### Exercise: comparing minimum direct gap, electron affinity and ionisation energy across films with (100) faces that contain oxygen

Let us work through a set of 6 films with (100) faces that contain oxygen. Their minimum direct gap, electron affinity and ionisation energy were calculated with Quantum ESPRESSO at the PBE+D3(BJ) level and are listed below. A relaxation with PBEsol provided the crystal structures for these calculations.

```
crystal         crystal structure    film  minimum direct gap (eV)  electron affinity (eV)  ionisation energy (eV)
GeO2(100)                  rutile   8.9 Å                    2.287                    6.11                    8.39
SiGeO4(100)                  P2_1   4.4 Å                    4.358                    4.08                    8.34
CaLi2GeO4(100)              I-42m  12.8 Å                    3.613                    3.41                    7.02
MgSiO3(100)                  C2/m  18.5 Å                    4.737                    3.11                    7.70
Ba2CaB2O6(100)               C2/m  12.6 Å                    2.956                    1.05                    4.01
BaSrO4(100)                Pmn2_1  10.1 Å                    2.388                    1.00                    3.39
```

There is a clear tendency here: where the electron affinity is larger, the ionisation energy is usually higher too. An exception appears with CaLi2GeO4(100) and MgSiO3(100). Although CaLi2GeO4(100) has the larger electron affinity (3.41 eV against 3.11 eV), its ionisation energy of 7.02 eV is lower than the 7.70 eV of MgSiO3(100). The largest electron affinity in the table belongs to GeO2(100) (6.11 eV). The smallest belongs to BaSrO4(100) (1.00 eV). The 3 crystals that contain germanium have a mean electron affinity of 4.53 eV. For the others, the mean is 1.72 eV.